This table records the band gaps calculated for 11 crystals of two elements. GPAW 26.7.0 was used with rSCAN throughout. The crystal structures had been relaxed with PBEsol before these calculations. The mean atomic mass in the table was not a result of the calculations but followed from the formula.

```
crystal	band gap (eV)	mean atomic mass (u)
ZnO (wurtzite)	1.24	41
Rb2S (antifluorite)	2.38	68
CdTe (zinc blende)	1.19	120
TiO2 (fluorite)	1.52	27
CoSi (P2_13)	0.00	44
LiH (rock salt)	3.51	4
GeO2 (C2/c)	4.25	35
NiCu2 (fluorite)	0.00	62
HfSi (Cmmm)	0.00	103
ZnAg (R-3m)	0.00	87
AgAu (Pmmn)	0.00	152
```

The 3 crystals that contain oxygen had a mean band gap of 2.34 eV, the others one of 0.89 eV. In most cases, a larger band gap went with a lower mean atomic mass. One counterexample was CdTe, whose band gap of 1.19 eV was larger than that of CoSi, at 0.00 eV. Its mean atomic mass, 120 u, was nevertheless higher than the 44 u found for CoSi. A further exception was found for Rb2S and ZnO: Rb2S had the larger band gap (2.38 eV against 1.24 eV), yet its mean atomic mass was higher than that of ZnO (68 u against 41 u).